I calculated the distance to the site's neighbours, substitution energy and density of states near the Fermi level of 6 point defects in crystals that contain molybdenum with LDA, using Quantum ESPRESSO 7.5, and collected the results in the following table.

| crystal | crystal structure | defect | mean distance to neighbours (Å) | substitution energy (eV) | DOS within 0.4 eV of the Fermi level (states/eV per atom) |
|---|---|---|---|---|---|
| TiAl3Mo3 | R3 | V-doped, cell of 35 atoms | 2.690 | 0.099 | 0.8 |
| Mo | bcc | Mg-doped, cell of 32 atoms | 2.746 | 0.626 | 0.6 |
| MoSiC2 | P3m1 | As-doped, cell of 32 atoms | 2.411 | 0.732 | 0.4 |
| MoP | WC type | As-doped, cell of 36 atoms | 2.480 | 1.111 | 0.4 |
| WMoB4 | R3m | S-doped, cell of 24 atoms | 2.040 | 2.026 | 0.3 |
| TaWMo3P5 | P3m1 | C-doped, cell of 40 atoms | 2.331 | 2.079 | 0.4 |

I found that a higher density of states near the Fermi level usually went together with a larger distance to the site's neighbours. V-doped TiAl3Mo3 and Mg-doped Mo went against this. With 0.8 states/eV per atom, V-doped TiAl3Mo3 had a higher density of states near the Fermi level than Mg-doped Mo, which had 0.6 states/eV per atom. Even so, the distance to the site's neighbours of V-doped TiAl3Mo3, 2.690 Å, was smaller than that of Mg-doped Mo, 2.746 Å. The distance to the site's neighbours ranged from 2.040 Å for S-doped WMoB4 to 2.746 Å for Mg-doped Mo. Each defect was neutral, and its energy was calculated for atoms exchanged with the pure elements.